For 7 crystals of space group Cmcm that contain boron, the density and lattice parameter a were calculated with CHGNet 0.3.0. The calculations were done in the chgnet package. The table shows the results. Unlike the other values, the mean atomic mass is not a result of the calculations. It is taken from the formula.

| crystal | density (g/cm³) | mean atomic mass (u) | a (Å) |
|---|---|---|---|
| CrB | 6.257 | 31.40 | 2.9114 |
| NiB | 7.175 | 34.75 | 2.9754 |
| Y3MnB7 | 5.218 | 36.12 | 3.4483 |
| Y3FeB7 | 5.275 | 36.20 | 3.4169 |
| NiPd2B3 | 8.469 | 50.66 | 3.2952 |
| MoB | 8.469 | 53.38 | 3.1583 |
| Re3B | 18.730 | 142.36 | 2.8887 |

Crystals with a larger lattice parameter a tend to have a lower density. This is a general trend and not a strict rule. Comparing NiPd2B3 and CrB shows an exception. The lattice parameter a is larger for NiPd2B3 (3.2952 Å) than for CrB (2.9114 Å). The density, however, is higher for NiPd2B3 (8.469 g/cm³) than for CrB (6.257 g/cm³).